Comparing formation energy and minimum optical phonon frequency among crystals that contain nitrogen

The table below lists the calculated formation energy and minimum optical phonon frequency of 10 crystals that contain nitrogen, obtained with r2SCAN in VASP 6.6.1.

```
crystal     structure  formation energy (eV/atom)  min. optical phonon at Γ (cm⁻¹)
YIn4N5           C2/m                     -0.3790                           114.52
Al2Ga2SbN3         Pm                     -0.6783                            78.73
Y2Ga3N5          Immm                     -0.7715                          -333.30
GaIn3N4          P3m1                     -0.2055                            67.73
ScGaN2           P3m1                     -1.2208                           151.31
CdN2           P6/mmm                      0.1335                            39.31
GaBN2            P3m1                     -0.5877                           270.41
TaNb3As2N2       Pmm2                     -0.7184                            69.81
CsSeN            Amm2                      0.1797                            67.24
Cu3N        ReO3 type                      0.2173                            94.83
```

The highest minimum optical phonon frequency in the table belongs to GaBN2 (270.41 cm⁻¹), and the lowest to Y2Ga3N5 (-333.30 cm⁻¹). Within this table, the minimum optical phonon frequency and the formation energy show no clear relation to each other.

Negative values in the phonon frequencies should be read as imaginary frequencies. Where they appear, the structure is not stable in this form.